Maximum shift of a host atom, defect formation energy and outward shift of the neighbours of oxygen vacancies

The rows hold 9 oxygen vacancies. Their maximum shift of a host atom, defect formation energy and outward shift of the neighbours are calculated values, obtained with LDA in VASP 6.6.1.

```
crystal	crystal structure	defect	max. shift of a host atom (Å)	defect formation energy (eV)	mean outward shift of neighbours (Å)
HfTi2VO8	Cmmm	O vacancy (next to 2 Ti and 1 V), cell of 23 atoms	0.4	4.835	0.348
Mg4CdCuO6	P2/m	O vacancy (site 3 of 4), cell of 23 atoms	0.2	5.824	0.117
KLiMnO2	C2/m	O vacancy (5-fold site), cell of 29 atoms	0.2	5.793	0.032
Mg2ZnO3	P-3m1	O vacancy (site 3 of 4), cell of 47 atoms	0.0	7.527	0.012
ZrHfO4	Pc	O vacancy (site 2 of 4), cell of 23 atoms	0.1	6.894	0.003
CrClO	–	O vacancy, sheet, cell of 23 atoms	0.1	5.250	-0.013
HfSnO4	P2_1/m	O vacancy (next to 3 Sn), cell of 23 atoms	0.3	3.999	-0.029
SnSiO4	P-42_1m	O vacancy (3-fold site), cell of 23 atoms	0.6	4.883	-0.036
Hf2TiNbO8	Pmmm	O vacancy (next to 2 Hf and 1 Nb), cell of 35 atoms	0.3	7.223	-0.088
```

The O vacancy in HfTi2VO8 has the largest outward shift of the neighbours in the table, 0.348 Å. The O vacancy in Hf2TiNbO8 has the smallest outward shift of the neighbours, −0.088 Å. No clear link between outward shift of the neighbours and maximum shift of a host atom appears here. The energies are for neutral defects, with atoms exchanged with the pure elements.